For 10 crystals of three elements we calculated the effective hole mass and minimum direct gap with WC in FLEUR MaX-R8.1. The values are set out in the following table. The crystal structures were relaxed beforehand with PBE+D3(BJ).

| crystal | structure | hole mass (mₑ) | minimum direct gap (eV) |
|---|---|---|---|
| BiClO | P4/nmm | 1.12 | 2.86 |
| MoTeSe | P6_3mc | 1.10 | 1.30 |
| MoTeSe | R3m | 1.05 | 1.28 |
| Mo2SeS3 | P3m1 | 0.78 | 1.33 |
| ZrHf3S8 | P-3m1 | 0.62 | 0.83 |
| ZrHfS4 | P2/m | 0.62 | 0.83 |
| BiIO | P4/nmm | 0.60 | 1.77 |
| Sn3Se5S | R3 | 0.58 | 0.67 |
| ZnSiN2 | R3m | 0.57 | 0.71 |
| In4Se3S | P3m1 | 0.14 | 0.40 |

Crystals whose effective hole mass is larger mostly show a larger minimum direct gap as well. Compare MoTeSe (R3m) with BiIO: effective hole mass 1.05 mₑ against 0.60 mₑ, minimum direct gap 1.28 eV against 1.77 eV. Here the larger effective hole mass comes with a smaller minimum direct gap, contrary to the tendency. The effective hole mass ranges from 0.14 mₑ for In4Se3S to 1.12 mₑ for BiClO.